For 11 crystals that contain lead I calculated the band gap and formation energy with PBE+D3(BJ) in GPAW. The results are in the table that follows.

| crystal | structure | band gap (eV) | formation energy (eV/atom) |
|---|---|---|---|
| WPbSe2N2 | P4mm | 0.00 | 0.216 |
| HgPbTeSe | R3m | 0.60 | -0.097 |
| KPb2 | cubic Laves | 0.00 | -0.161 |
| PdPbBi | I4mm | 0.00 | -0.217 |
| ZrPb3Se4S4 | P3m1 | 0.00 | -0.433 |
| ZnPbSeS | P3m1 | 0.26 | -0.495 |
| PbI2 | P3m1 | 2.17 | -0.945 |
| MnPbI2Cl2 | P2/m | 1.65 | -0.997 |
| CaPb3I8 | P-3m1 | 2.62 | -1.202 |
| ZnPbF6 | P4/mmm | 0.00 | -1.852 |
| MgPbF6 | P4/mmm | 0.00 | -2.300 |

I see no clear relation between formation energy and band gap in this table.